**Point defects in crystals that contain tellurium: calculated outward shift of the neighbours and maximum shift of a host atom**

This table collects calculated outward shift of the neighbours and maximum shift of a host atom for 13 point defects in crystals that contain tellurium, obtained with rVV10 in the unnamed plane-wave code.

```
crystal	crystal structure	defect	mean outward shift of neighbours (Å)	max. shift of a host atom (Å)
Ge2As2Te5	P-3m1	Te vacancy (next to 3 As), cell of 35 atoms	-0.03	0.3
GaGe2SbTe5	P3m1	Ge vacancy (site 1 of 2), cell of 35 atoms	-0.05	0.6
MnBi2Te2Se2	Cm	Mn-on-Bi antisite (site 2 of 2), cell of 28 atoms	-0.11	0.6
Zr3Te2Se4	P3m1	Se vacancy (site 3 of 4), cell of 35 atoms	0.07	0.1
Ge2Sb2Te5	P-3m1	Ge-on-Sb antisite, cell of 36 atoms	-0.04	0.2
Ta2MoTe2Se4	P3m1	Ta vacancy (site 1 of 2), cell of 35 atoms	0.05	0.1
PbSb4Te7	P-3m1	Sb-on-Te antisite (site 1 of 4), cell of 36 atoms	-0.11	0.1
Bi4Te3Se3	R3m	Te-on-Bi antisite (site 3 of 4), cell of 30 atoms	0.00	0.2
Ge4SnTe4S	Cm	Sn-on-Ge antisite (site 4 of 4), cell of 30 atoms	0.11	0.1
Ge4Te2SeS	Pm	Ge vacancy (next to 1 Se and 2 Te), cell of 31 atoms	0.49	1.2
WTeS	P-6m2	W-on-Te antisite (site 2 of 2), cell of 36 atoms	-0.16	0.2
W4Te7Se	P3m1	W vacancy (site 4 of 4), cell of 35 atoms	0.02	0.2
Sb6Te4Se4S	Cm	Se vacancy (3-fold site), cell of 29 atoms	-0.13	0.5
```

No clear tendency links the maximum shift of a host atom of these crystals to their outward shift of the neighbours.